# Crystals of space group R-3m compared by volume per atom and Fermi velocity

Using the unnamed code at the HSE06 level, the volume per atom and Fermi velocity were obtained for 10 crystals of space group R-3m. They are listed below.

\begin{tabular}{lrr}
\hline
crystal & volume per atom (Å³) & mean Fermi velocity (×10⁵ m/s) \\
\hline
NiPdO2 & 10.53 & 3.868 \\
Ti2AlN & 13.02 & 4.379 \\
VSiO2 & 9.40 & 4.490 \\
Hf2C & 16.45 & 4.669 \\
Zr2C & 17.16 & 5.013 \\
Nb2AlC & 14.66 & 5.034 \\
TaPd & 16.34 & 5.529 \\
TaVC2 & 9.90 & 6.458 \\
HfTiN2 & 10.49 & 7.765 \\
TaNbC2 & 11.03 & 8.870 \\
\hline
\end{tabular}

TaNbC2 has the highest Fermi velocity in the table (8.870 ×10⁵ m/s) and NiPdO2 the lowest (3.868 ×10⁵ m/s). No consistent trend connects the Fermi velocity with the volume per atom in the table.